This table contains the band gap, formation energy and volume per atom of 11 crystals of space group C2/c that contain oxygen. All values were obtained from calculations with r2SCAN in the unnamed plane-wave code.

| crystal | band gap (eV) | formation energy (eV/atom) | volume per atom (Å³) |
|---|---|---|---|
| LaTaO4 | 4.6 | -3.5171 | 13.82 |
| LaNbO4 | 4.3 | -3.4267 | 13.99 |
| CaCdSi2O6 | 4.3 | -2.7994 | 12.20 |
| YNbO4 | 4.2 | -3.4703 | 12.31 |
| ScNbO4 | 3.8 | -3.3385 | 10.97 |
| ThTi2O6 | 3.7 | -3.6192 | 12.16 |
| Ga2GeO5 | 3.4 | -1.9409 | 11.03 |
| MgZnO2 | 3.0 | -2.2552 | 9.51 |
| AgBiO2 | 1.7 | -0.7739 | 15.69 |
| Ca2In2O5 | 1.7 | -2.2997 | 13.69 |
| V2O5 | 1.6 | -2.4293 | 10.20 |

The band gap ranges from 1.6 eV for V2O5 to 4.6 eV for LaTaO4. In most cases, a larger band gap is accompanied by a lower formation energy. CaCdSi2O6 departs from this tendency: its band gap is larger than that of ThTi2O6 (4.3 eV against 3.7 eV), yet its formation energy is higher (-2.7994 eV/atom against -3.6192 eV/atom). A further exception is found for Ga2GeO5 and V2O5. Although Ga2GeO5 has the larger band gap (3.4 eV against 1.6 eV), its formation energy of -1.9409 eV/atom is higher than that of V2O5, which is -2.4293 eV/atom. The band gap increases monotonically along ScNbO4 3.8 eV, YNbO4 4.2 eV, LaNbO4 4.3 eV, a series in which one element descends a group of the periodic table. Among the 3 crystals that contain niobium, the band gap averages 4.1 eV, whereas the remaining crystals average 3.0 eV.